In this example we look at 7 crystals that contain thorium. For each of them the table gives the formation energy, density and volume per atom, all calculated with r2SCAN+rVV10 using VASP.

```
crystal      structure  formation energy (eV/atom)  density (g/cm³)  volume per atom (Å³)
ThSc3       Cu3Au type                        0.02            5.782                  26.3
Th3Sc       Cu3Au type                        0.04           10.122                  30.4
ThAl2           P6/mmm                       -0.50            6.799                  23.3
ThOs2Ge2        I4/mmm                       -0.53           13.770                  18.3
ThAl              Cmcm                       -0.36            8.069                  26.7
ThRu2Ge2        I4/mmm                       -0.76           10.634                  18.1
ThPdSn    half-Heusler                       -0.96            9.828                  25.7
```

The formation energy and the volume per atom generally go up together here: where the formation energy is higher, the volume per atom is usually larger too. Not every pair follows the trend, however. ThOs2Ge2 has a higher formation energy than ThPdSn, with -0.53 eV/atom compared with -0.96 eV/atom, but its volume per atom of 18.3 Å³ is smaller than the 25.7 Å³ of ThPdSn. Of all the crystals listed, Th3Sc has the largest volume per atom (30.4 Å³) and ThRu2Ge2 the smallest (18.1 Å³).